The table lists the effective hole mass, minimum direct gap and effective electron mass of 10 crystals of three elements, calculated with TPSS in VASP 6.6.1. The structures were relaxed beforehand with PBE+D3(BJ), a different method. Mean atomic masses come from the formulas, not from the calculations.

| crystal | structure | mean atomic mass (u) | hole mass (mₑ) | minimum direct gap (eV) | electron mass (mₑ) |
|---|---|---|---|---|---|
| Al4Se3S | P3m1 | 47 | 0.489 | 2.56 | 0.742 |
| WSeS | P6_3mc | 98 | 0.705 | 1.73 | 0.468 |
| Al2TeSe | R3m | 65 | 0.361 | 1.67 | 0.377 |
| MoSeS | P6_3mc | 69 | 0.770 | 1.60 | 0.533 |
| InSbS3 | C2/m | 67 | 0.698 | 1.33 | 0.375 |
| HfPtS4 | P2/m | 84 | 0.570 | 1.00 | 0.433 |
| InSbS3 | R3m | 67 | 0.678 | 0.85 | 0.259 |
| TiSnS4 | P-3m1 | 49 | 0.653 | 0.58 | 0.670 |
| In4Se3S | P3m1 | 91 | 0.174 | 0.54 | 0.096 |
| GaInSe2 | R3m | 86 | 0.157 | 0.48 | 0.086 |

Of all entries, Al4Se3S has the largest effective electron mass (0.742 mₑ) and GaInSe2 the smallest effective electron mass (0.086 mₑ). In most cases, a crystal with a larger minimum direct gap also has a larger effective electron mass.

Compare Al2TeSe and TiSnS4: the minimum direct gap of Al2TeSe is larger (1.67 eV against 0.58 eV), but its effective electron mass is smaller (0.377 mₑ against 0.670 mₑ). The effective electron mass averages 0.204 mₑ among the 4 crystals that contain indium and 0.537 mₑ among the rest.